The table below gives calculated values of the formation energy and effective hole mass for 10 crystals that contain scandium. All calculations used LDA as implemented in CP2K 2026.2.

```
crystal	formation energy (eV/atom)	hole mass (mₑ)
Sc2Al2GaSb5 (Imm2)	-0.26	0.3
ScGaO3 (C2/m)	-2.96	1.9
Sc4N3F3 (C2)	-2.83	2.3
ScAl2InO6 (Cm)	-2.98	2.1
ScGaO3 (P6_3/mmc)	-2.78	0.6
ScBi2SbTe6 (R3m)	-0.44	0.1
ScInGe2O7 (C2)	-2.39	1.5
ScInO3 (C2/m)	-2.79	2.7
Sc2AlGaN4 (Cm)	-1.62	0.4
Sc3AlInN5 (R3m)	-1.70	0.6
```

There is a clear tendency for the formation energy to be lower in crystals whose effective hole mass is larger. For ScInO3 and ScGaO3 (C2/m), the trend does not hold: the effective hole mass is 2.7 mₑ for ScInO3 and 1.9 mₑ for ScGaO3 (C2/m), whereas the formation energy is −2.79 eV/atom and −2.96 eV/atom, respectively, so the formation energy of ScInO3 is higher. Of the crystals in the table, 5 contain oxygen. Their mean formation energy is −2.78 eV/atom, whereas that of the others is −1.37 eV/atom.